**Screening of elemental crystals: volume per atom and density**

The 7 elemental crystals considered here were each calculated with PBE, using the unnamed code, and their volume per atom and density are collected in the table.

```
crystal  structure  volume per atom (Å³)  density (g/cm³)
K           P4/mmm                  84.5              0.8
K             Cmcm                  77.1              0.8
I          diamond                  61.1              3.4
Sb          P3_221                  30.1              6.7
Zr            Cmcm                  23.4              6.5
Pt            Cmcm                  16.3             19.8
Ni           Pm-3m                  12.7              7.7
```

Of all entries, K (P4/mmm) has the largest volume per atom and Ni the smallest volume per atom, at 84.5 Å³ and 12.7 Å³ respectively. In the majority of cases, the crystals of larger volume per atom are those of lower density.

An exception is Sb. Its volume per atom (30.1 Å³) is larger than that of Zr (23.4 Å³), yet its density, 6.7 g/cm³, is higher than the 6.5 g/cm³ of Zr. Since the mean atomic mass of Sb, 122 u, exceeds that of Zr, 91 u, the density of Sb is higher despite its larger volume per atom.